## Mean nearest-neighbour distances of crystals of space group P2/m that contain silver

Calculated quantities: mean nearest-neighbour distances. Set: 8 crystals of space group P2/m that contain silver. Method: PET-OMat-S. Program: UPET 0.3.1. Mean atomic masses are obtained from the formulas, not from the calculations.

```
crystal,mean atomic mass (u),mean nearest-neighbour distance (Å)
AgAu3Sb,164,2.809
Co2AgPd,83,2.694
Cu5Ag3,80,2.643
Al3CuAg,50,2.548
CrAgSnS4,58,2.507
Al3Ni2Ag,51,2.494
Ti2NbCo4Ag,67,2.489
AlAgSb4O12,45,2.016
```

Of all entries, AgAu3Sb has the largest mean nearest-neighbour distance, 2.809 Å, and AlAgSb4O12 the smallest, 2.016 Å. In general, where the mean atomic mass is higher, the mean nearest-neighbour distance is larger too. The tendency does not hold for Ti2NbCo4Ag compared with Al3CuAg. Although the mean atomic mass of Ti2NbCo4Ag is higher (67 u against 50 u), its mean nearest-neighbour distance, 2.489 Å, is smaller than the 2.548 Å of Al3CuAg.